# Calculated values: band gaps of crystals of space group P6_3mc

The table below lists the band gaps of 8 crystals of space group P6_3mc, calculated with PBEsol in ABINIT. The chemical formula fixes the mean atomic mass, so this quantity requires no calculation.

| crystal | band gap (eV) | mean atomic mass (u) |
|---|---|---|
| GeC | 2.01 | 42.32 |
| TiGeC2 | 1.32 | 36.13 |
| SiSnC2 | 1.04 | 42.70 |
| Ga4SbP3 | 0.49 | 61.70 |
| NbAlC2 | 0.24 | 35.98 |
| MoSiC2 | 0.00 | 37.01 |
| NbSiC2 | 0.00 | 36.25 |
| ZrTiC2 | 0.00 | 40.78 |

No clear relation between the band gap and the mean atomic mass is apparent in this table.

Calculations with PBEsol generally underestimate band gaps compared with measurement.